## Calculated maximum atomic spin moment and Fermi velocity for crystals that contain chlorine

Below are maximum atomic spin moment and Fermi velocity of 6 crystals that contain chlorine. We calculated them with GPAW at the PBE level.

```json
[
  {"crystal": "MnCdAsCl (R3m)", "max. spin moment of an atom (μB)": 4.044, "mean Fermi velocity (×10⁵ m/s)": 2.79},
  {"crystal": "Mn2NCl (P3m1)", "max. spin moment of an atom (μB)": 3.174, "mean Fermi velocity (×10⁵ m/s)": 1.97},
  {"crystal": "VClF2 (P4/mmm)", "max. spin moment of an atom (μB)": 1.805, "mean Fermi velocity (×10⁵ m/s)": 1.66},
  {"crystal": "TiHClO (Pmm2)", "max. spin moment of an atom (μB)": 0.972, "mean Fermi velocity (×10⁵ m/s)": 2.44},
  {"crystal": "Co2PCl (P-4m2)", "max. spin moment of an atom (μB)": 0.688, "mean Fermi velocity (×10⁵ m/s)": 1.60},
  {"crystal": "CuClF (half-Heusler)", "max. spin moment of an atom (μB)": 0.554, "mean Fermi velocity (×10⁵ m/s)": 0.79}
]
```

Of all entries, MnCdAsCl has the highest Fermi velocity, 2.79 ×10⁵ m/s. CuClF has the lowest one, 0.79 ×10⁵ m/s. Crystals with a larger maximum atomic spin moment mostly have a higher Fermi velocity as well. Mn2NCl and TiHClO go against this tendency. Mn2NCl has the larger maximum atomic spin moment (3.174 μB against 0.972 μB), but its Fermi velocity is lower (1.97 ×10⁵ m/s against 2.44 ×10⁵ m/s).